The table below lists the band gap and effective hole mass of 7 crystals of space group Cm, calculated with rev-vdW-DF2 in Quantum ESPRESSO.

```
crystal      band gap (eV)  hole mass (mₑ)
W3Se2S4              0.946           0.754
Bi6Te3Se2S4          0.865           0.511
W4TeSe6S             0.821           0.988
Mo4TeSe7             0.765           1.111
Ge4TeSe2S            0.621           0.418
Ga4TeSe2S            0.449           0.307
BiSbTeSeS            0.396           0.282
```

The band gap is largest for W3Se2S4, where it reaches 0.946 eV, and smallest for BiSbTeSeS, where it comes to 0.396 eV. In most cases, a crystal with a larger effective hole mass also has a larger band gap, though this should be read as a tendency rather than a strict rule. Mo4TeSe7 is one case that doesn't fit. Its effective hole mass of 1.111 mₑ is larger than the 0.754 mₑ of W3Se2S4. Its band gap of 0.765 eV is smaller than the 0.946 eV of W3Se2S4. Calculations of this type leave open whether all the crystals listed can be made, and some of them have so far existed only on paper.